**Density of states near the Fermi level and work function computed for films with (101) faces**

The table below lists the density of states near the Fermi level and work function of 13 films with (101) faces, calculated with PBEsol in CP2K 2026.2. Structural relaxation was carried out separately, with r2SCAN, prior to these calculations.

| crystal | crystal structure | film | DOS within 0.2 eV of the Fermi level (states/eV per atom) | work function (eV) |
|---|---|---|---|---|
| NbRh(101) | P4/mmm | 9.1 Å | 0.98 | 4.70 |
| Cd(101) | I4/mmm | 13.9 Å | 0.41 | 4.24 |
| Nb8Au(101) | I4/mmm | 6.4 Å | 1.13 | 3.79 |
| WMo8(101) | I4/mmm | 8.9 Å | 0.92 | 4.05 |
| BaIr2B2(101) | I4/mmm | 7.4 Å | 0.49 | 4.30 |
| NiMo2(101) | I4/mcm | 9.2 Å | 1.22 | 4.74 |
| Zr2Ir(101) | I4/mcm | 6.4 Å | 1.17 | 3.96 |
| BaRu2As2(101) | I4/mmm | 11.8 Å | 0.66 | 4.25 |
| Al2Cu(101) | I4/mcm | 9.4 Å | 0.40 | 4.59 |
| Zr2Rh(101) | I4/mcm | 8.4 Å | 1.26 | 3.85 |
| Nb2Ni(101) | I4/mcm | 11.4 Å | 1.16 | 4.23 |
| TiNb2Mo3(101) | P4/mmm | 12.0 Å | 1.10 | 3.78 |
| Zr4AgAu(101) | P4/mmm | 12.5 Å | 0.85 | 3.40 |

At one end of the density of states near the Fermi level range stands Zr2Rh(101) with 1.26 states/eV per atom. At the other end stands Al2Cu(101) with 0.40 states/eV per atom. Plotting the work function against the density of states near the Fermi level for these entries gives no recognizable trend. Averaged over the 4 crystals that contain niobium, the density of states near the Fermi level is 1.09 states/eV per atom, compared with 0.82 states/eV per atom for the remaining crystals.